The density and band gap below were calculated for 12 crystals that contain bromine with PBE+D3(BJ), using the unnamed plane-wave code.

```
crystal      structure  density (g/cm³)  band gap (eV)
Ti3Br2Cl4F6       C2/m              2.6            0.9
TiBr2F2           Cmmm              3.3            0.6
Zn2PBr             R3m              4.3            0.0
VBrO              Pmmn              4.6            0.0
AgSbBr4           P3m1              4.9            1.1
NbSeSBr2            Cm              4.9            1.0
CuBr2             C2/m              5.0            0.0
Nb2Se3SBr4          Cm              5.2            0.8
VBiP2Br2            Pm              5.6            0.0
SrHgPBr           Pmm2              5.7            0.5
Zn2BiBr            R3m              5.7            0.0
IrBr3             C2/m              6.8            1.4
```

In this table, band gap and density show no clear relation. Density ranges from 2.6 g/cm³ for Ti3Br2Cl4F6 to 6.8 g/cm³ for IrBr3.

Measured band gaps are usually larger than those from PBE+D3(BJ). Whether each of these crystals can be made is not shown by such calculations, and some are known only on paper.